## Elastic constant C13, density of states near the Fermi level, elastic constant C11 and volume per atom in crystals of space group I4/mmm

Here are 15 crystals of space group I4/mmm, each with its elastic constant C13, density of states near the Fermi level, elastic constant C11 and volume per atom as calculated by r2SCAN. The calculations were run in the unnamed plane-wave code.

\begin{tabular}{lrrrr}
\hline
crystal & C13 (GPa) & DOS within 0.2 eV of the Fermi level (states/eV per atom) & C11 (GPa) & volume per atom (Å³) \\
\hline
Zn2AlCu5 & 136 & 0.26 & 179 & 12.254 \\
Mg & 36 & 0.39 & 34 & 22.533 \\
ZrCo2Si2 & 123 & 0.44 & 346 & 13.278 \\
Ta2NbC3 & 117 & 0.27 & 639 & 11.160 \\
YSc2InAs4 & 43 & 0.10 & 173 & 22.480 \\
Ti2MoN3 & 144 & 0.49 & 514 & 9.684 \\
NbAl5Ir2 & 103 & 0.10 & 319 & 14.893 \\
Nb3CN2 & 109 & 0.46 & 536 & 10.968 \\
CuRuW2 & 218 & 0.75 & 342 & 14.228 \\
Nb2CuRu & 178 & 0.72 & 224 & 15.221 \\
NbAl5Pt2 & 115 & 0.39 & 227 & 15.306 \\
V7Mn & 154 & 1.36 & 233 & 12.795 \\
Pd3Mo & 181 & 0.71 & 311 & 14.788 \\
Sc2Al4FeGe2 & 58 & 0.41 & 183 & 16.947 \\
Al2Co & 121 & 0.47 & 190 & 12.530 \\
\hline
\end{tabular}

There is a general tendency in the table for a higher density of states near the Fermi level to go along with a higher elastic constant C13. The tendency does not hold everywhere. Compared with Zn2AlCu5, Nb3CN2 has a higher density of states near the Fermi level (0.46 states/eV per atom against 0.26 states/eV per atom) but a lower elastic constant C13 (109 GPa against 136 GPa). A further exception appears with Mg and NbAl5Ir2. The density of states near the Fermi level of Mg is higher, at 0.39 states/eV per atom compared with 0.10 states/eV per atom for NbAl5Ir2, but its elastic constant C13, 36 GPa, is lower than that of NbAl5Ir2, which is 103 GPa.